The table covers 9 films with (100) faces that contain selenium. Its columns give the mean nearest-neighbour distance and surface energy. Every value comes from a calculation with PET-OMAD-S in UPET.

| crystal | crystal structure | film | mean nearest-neighbour distance (Å) | surface energy (J/m²) |
|---|---|---|---|---|
| ZnCd2Se3(100) | I-4m2 | 4.3 Å | 2.4713 | 0.298 |
| Na3PSe4(100) | P-42_1c | 11.0 Å | 2.4884 | 0.266 |
| NaInTeSe(100) | C2/m | 4.0 Å | 2.7875 | 0.150 |
| Cd5Se2S3(100) | I-4m2 | 8.4 Å | 2.5068 | 0.374 |
| Cd5TeSe2S2(100) | Imm2 | 4.3 Å | 2.5201 | 0.282 |
| Mg2SeS(100) | Pmmn | 3.8 Å | 2.4103 | 0.637 |
| FeTeSe(100) | Pmn2_1 | 9.4 Å | 2.3209 | 1.085 |
| ZnCd4Se3S2(100) | Imm2 | 4.2 Å | 2.4166 | 0.312 |
| Cd3SeS2(100) | Imm2 | 8.4 Å | 2.4917 | 0.380 |

In surface energy, FeTeSe(100) leads the table with 1.085 J/m². NaInTeSe(100) comes last with 0.150 J/m². In most pairs of crystals, the one with the higher surface energy has the smaller mean nearest-neighbour distance. Cd5Se2S3(100) is an exception. Its surface energy is higher than that of ZnCd2Se3(100), 0.374 J/m² against 0.298 J/m². Yet its mean nearest-neighbour distance is larger, 2.5068 Å against 2.4713 Å. The tendency fails for Cd3SeS2(100) and ZnCd4Se3S2(100) too. With 0.380 J/m² against 0.312 J/m², Cd3SeS2(100) has the higher surface energy. Its mean nearest-neighbour distance, 2.4917 Å, is larger than the 2.4166 Å found for ZnCd4Se3S2(100).